# Table of distance to the site's neighbours, density of states near the Fermi level and change in volume per atom for point defects in crystals that contain indium

Calculations with LDA in CP2K 2026.2 gave the distance to the site's neighbours, density of states near the Fermi level and change in volume per atom of the 9 point defects in crystals that contain indium listed here.

```
crystal      crystal structure                                           defect  mean distance to neighbours (Å)  DOS within 0.4 eV of the Fermi level (states/eV per atom)  change in volume (%)
In4CuAg                   I422                                           25% Ge                           3.1936                                                      0.322                −4.184
In4Sb2AsP                   Cm  12.5% Si, +3% biaxial strain in the (001) plane                           2.5862                                                      0.126                −1.596
InBi               zinc blende                       Hg-doped, cell of 32 atoms                           2.8337                                                      0.204                −0.319
GaIn2Te3                 P-3m1                       Si-doped, cell of 24 atoms                           2.8924                                                      0.418                −0.280
InAs                 rock salt                       Ge-doped, cell of 32 atoms                           2.8514                                                      0.527                 0.130
GaIn2SbAs2                P3m1                       Mg-doped, cell of 24 atoms                           2.6018                                                      0.129                 0.467
Al2InPN2                  P3m1                                            25% C                           2.0583                                                      0.185                 0.854
Ga2In3Sb4As                R3m                                         11.1% Pb                           2.8410                                                      0.130                 0.943
GaIn2Te2Se                P3m1                                         12.5% Pb                           3.0892                                                      0.408                 1.224
```

Between the distance to the site's neighbours and the change in volume per atom, the table revealed no consistent tendency. The largest change in volume per atom was calculated for GaIn2Te2Se with 12.5% Pb, at 1.224 %, and the smallest change in volume per atom for In4CuAg with 25% Ge, at −4.184 %.